## Calculated formation energies for crystals that contain titanium

This entry holds the formation energies of 15 crystals that contain titanium, as calculated with LDA in Quantum ESPRESSO 7.5. The mean atomic masses were worked out from the formulas alone.

| crystal | mean atomic mass (u) | formation energy (eV/atom) |
|---|---|---|
| Hf2TiNbO8 (Pmmm) | 52 | -3.476 |
| TiWO5 (Amm2) | 45 | -2.756 |
| Ca2TiPtO6 (I4/m) | 42 | -2.725 |
| HfTiN2 (P-6m2) | 64 | -2.083 |
| TiTaPN (I-4m2) | 68 | -1.007 |
| Ti2TaSi2 (P4/mbm) | 67 | -0.824 |
| TiNiGe (Pnma) | 60 | -0.769 |
| Ti3VSi8 (Amm2) | 35 | -0.601 |
| Ti3TaCo12 (R-3m) | 64 | -0.320 |
| TiNbC2 (P6_3mc) | 41 | -0.227 |
| TiSi5C6 (P3m1) | 22 | -0.207 |
| Ti3NbC4 (P-43m) | 36 | -0.109 |
| TiRu2MoN2 (P4mm) | 62 | -0.079 |
| TiTa3C4 (P3m1) | 80 | -0.067 |
| TiRu2WN2 (P4mm) | 77 | -0.067 |

In this table I see no clear relation between mean atomic mass and formation energy. For the 3 entries that contain oxygen, the mean formation energy is -2.986 eV/atom. The remaining entries give -0.530 eV/atom.